# Crystals with the zinc-blende structure compared by density and lattice parameter a

For 8 crystals with the zinc-blende structure, density and lattice parameter a were computed using PBE in VASP 6.6.1, and the results are collected below. Mean atomic mass follows from the chemical formula alone and is given for comparison. Measured volumes are usually slightly smaller than those from PBE. Densities from it are thus slightly too low.

```
crystal  density (g/cm³)  mean atomic mass (u)  a (Å)
AuAs                 9.1                135.95   5.84
LuSc                 4.1                109.96   7.08
MnS                  4.6                 43.50   4.98
HfF                 10.0                 98.74   5.08
GaSb                 5.3                 95.74   6.22
OsO                 13.7                103.11   4.64
CsAs                 2.5                103.92   8.26
TaH                 14.0                 90.98   4.42
```

- Of all entries, CsAs has the largest lattice parameter a (8.26 Å) and TaH the smallest (4.42 Å).
- The density mostly runs against the lattice parameter a here, with some exceptions.
- Compare AuAs with MnS. The lattice parameter a of AuAs is 5.84 Å, that of MnS 4.98 Å, and yet the density of AuAs (9.1 g/cm³) is higher than that of MnS (4.6 g/cm³).